This memo collects calculated maximum atomic spin moment and distance to the site's neighbours for 10 erbium-doped crystals. The calculations were run with PBEsol in the unnamed code.

```
crystal,crystal structure,defect,max. spin moment of an atom (μB),mean distance to neighbours (Å)
YB6,Pm-3m,"Er-doped, cell of 28 atoms",2.3,2.9959
WSi2,I4/mmm,"Er-doped, cell of 27 atoms",2.7,2.6931
InP,zinc blende,"Er-doped, cell of 32 atoms",2.7,2.6736
La2O3,P-3m1,"Er-doped, cell of 45 atoms",2.9,2.4160
HfO2,P4_2/nmc,"Er-doped, cell of 24 atoms",3.1,2.2193
BaTiO3,Amm2,"Er-doped, cell of 40 atoms",3.1,2.1283
IrO2,P4_2/mnm,"Er-doped, cell of 24 atoms",2.8,2.1244
LiNbO3,R3c,"Er-doped, cell of 40 atoms",3.1,2.1198
SiO2,P3_221,"Er-doped, cell of 27 atoms",3.1,2.0432
Al2O3,C2/m,"Er-doped, cell of 60 atoms",2.9,2.0380
```

The distance to the site's neighbours and the maximum atomic spin moment mostly move in opposite directions. A crystal with a larger distance to the site's neighbours usually has a smaller maximum atomic spin moment. One exception: Er-doped HfO2 has a larger distance to the site's neighbours than Er-doped Al2O3 (2.2193 Å against 2.0380 Å), while the maximum atomic spin moment of Er-doped HfO2 is larger (3.1 μB against 2.9 μB). Of the crystals in the table, Er-doped YB6 has the largest distance to the site's neighbours, at 2.9959 Å, and Er-doped Al2O3 has the smallest, at 2.0380 Å.